Please find below the band gaps of 7 crystals of space group P3m1, which I calculated with PBEsol in GPAW. All structures had first been relaxed with PBE+D3(BJ), and the calculations were made on those. The mean atomic mass follows from the formula alone and was not calculated.

```
crystal,band gap (eV),mean atomic mass (u)
AlGaTl2Se3S,0.282,96.80
W4Se7S,0.702,110.02
VMoSe2S2,0.000,61.49
TiSeS,0.000,52.97
HfSeS,0.459,96.51
TiWSe3S,0.000,83.45
WMoSe2S2,0.694,83.64
```

TiWSe3S and WMoSe2S2 have nearly the same mean atomic mass (83.45 u and 83.64 u) but clearly different values of band gap (0.000 eV and 0.694 eV). Crystals with a higher mean atomic mass tend, on the whole, to have a larger band gap as well. An exception can be seen in AlGaTl2Se3S, whose mean atomic mass (96.80 u) is higher than that of WMoSe2S2 (83.64 u), while its band gap (0.282 eV) is smaller than that of WMoSe2S2 (0.694 eV).